Calculated transverse speed of sound and elastic constant C12 are given for 10 crystals of space group P4/mmm, using LDA as implemented in CP2K.

```json
[
  {"crystal": "HgGeTeSe", "transverse speed of sound (km/s)": 1.87, "C12 (GPa)": 64.03},
  {"crystal": "SnPb3Te3Se", "transverse speed of sound (km/s)": 1.96, "C12 (GPa)": 56.14},
  {"crystal": "LaSc2S4I", "transverse speed of sound (km/s)": 2.07, "C12 (GPa)": 63.11},
  {"crystal": "Cd2Sn2TeSe3", "transverse speed of sound (km/s)": 2.10, "C12 (GPa)": 27.95},
  {"crystal": "Zn2Sn2TeSe3", "transverse speed of sound (km/s)": 2.19, "C12 (GPa)": 37.66},
  {"crystal": "NiCu2Hg", "transverse speed of sound (km/s)": 2.21, "C12 (GPa)": 164.03},
  {"crystal": "GeSnTe2", "transverse speed of sound (km/s)": 2.42, "C12 (GPa)": 58.66},
  {"crystal": "Ge2Sn2TeSe3", "transverse speed of sound (km/s)": 2.45, "C12 (GPa)": 7.85},
  {"crystal": "GeSnSe2", "transverse speed of sound (km/s)": 2.63, "C12 (GPa)": 63.26},
  {"crystal": "GeSnS2", "transverse speed of sound (km/s)": 2.73, "C12 (GPa)": 75.40}
]
```

Among all entries, GeSnS2 has the highest transverse speed of sound at 2.73 km/s, while HgGeTeSe has the lowest at 1.87 km/s. In this set, transverse speed of sound and elastic constant C12 appear unrelated. Among the 5 crystals that contain germanium, the mean transverse speed of sound is 2.42 km/s. For all others it is 2.11 km/s. Despite similar transverse speeds of sound, 2.19 km/s for Zn2Sn2TeSe3 and 2.21 km/s for NiCu2Hg, their elastic constants C12 differ clearly: 37.66 GPa against 164.03 GPa. Replacing one element by its heavier group neighbour lowers transverse speed of sound each time: GeSnS2 2.73 km/s, GeSnSe2 2.63 km/s, GeSnTe2 2.42 km/s.